We report the effective hole mass, formation energy and density of 11 crystals of four elements, calculated at the PBE level with GPAW.

| crystal | structure | hole mass (mₑ) | formation energy (eV/atom) | density (g/cm³) |
|---|---|---|---|---|
| Al2InAsP2 | I-4m2 | 0.24 | -0.4487 | 3.60 |
| ScAlGa2N4 | P2/m | 0.58 | -0.7099 | 5.58 |
| SiGe2SnS8 | C2 | 0.90 | -0.3494 | 2.95 |
| Cs2SrPbF6 | Fm-3m | 1.20 | -2.9487 | 4.87 |
| KHfPBr2 | P-6m2 | 1.21 | -1.2247 | 4.28 |
| ScAl2InN4 | Aem2 | 1.24 | -0.9939 | 4.38 |
| SiGe2SnO8 | C2/m | 1.44 | -1.7616 | 5.84 |
| Mg2SiGeN4 | Pc | 1.69 | -0.8309 | 3.71 |
| ZrHfGe2O8 | Cmm2 | 2.01 | -2.4312 | 6.63 |
| LaYCu2O4 | C2/m | 2.16 | -2.3270 | 5.11 |
| BiSbP2O10 | P-1 | 2.61 | -1.5542 | 4.81 |

A higher density mostly goes with a lower formation energy, though not in every case. For ScAlGa2N4 and KHfPBr2, the trend is reversed: 5.58 g/cm³ against 4.28 g/cm³ in density, but -0.7099 eV/atom against -1.2247 eV/atom in formation energy, so the formation energy of ScAlGa2N4 is higher. Cs2SrPbF6 and BiSbP2O10 have nearly equal densities (4.87 g/cm³ and 4.81 g/cm³) but clearly different formation energies (-2.9487 eV/atom and -1.5542 eV/atom). Formation energies range from -2.9487 eV/atom for Cs2SrPbF6 to -0.3494 eV/atom for SiGe2SnS8. A mean formation energy of -0.7175 eV/atom is found for the 3 crystals that contain aluminium. The remaining crystals average -1.6785 eV/atom.

As PBE usually overestimates volumes slightly, the densities obtained are slightly too low. Calculations of this kind do not show whether all of these crystals can be made, and some exist only on paper.